For 9 crystals that contain chlorine, the static permittivity, minimum direct gap and refractive index given below were calculated with PBE+D3(BJ) using VASP.

| crystal | structure | static relative permittivity | minimum direct gap (eV) | long-wavelength refractive index |
|---|---|---|---|---|
| MgCl2 | CdI2 type | 5.41 | 5.568 | 1.70 |
| SbCl3 | R-3 | 8.41 | 3.354 | 1.88 |
| RbKCl2 | P4/mmm | 5.32 | 5.042 | 1.53 |
| SrHCl | P4/nmm | 8.76 | 4.027 | 1.89 |
| LiBiBr2Cl2 | Cmmm | 19.44 | 2.909 | 2.11 |
| Bi2BrClO2 | Imma | 41.65 | 2.621 | 2.54 |
| CdCl2 | CdI2 type | 7.14 | 3.603 | 1.87 |
| ZnCl2 | I-42d | 5.52 | 3.986 | 1.76 |
| MgCl2 | Cmcm | 7.02 | 3.936 | 1.64 |

Among these crystals the minimum direct gap is largest for MgCl2 (CdI2 type) (5.568 eV) and smallest for Bi2BrClO2 (2.621 eV). Crystals with a larger minimum direct gap generally have a lower static permittivity. The tendency does not hold for SrHCl and CdCl2: the minimum direct gap of SrHCl is larger (4.027 eV against 3.603 eV), while its static permittivity is higher (8.76 against 7.14).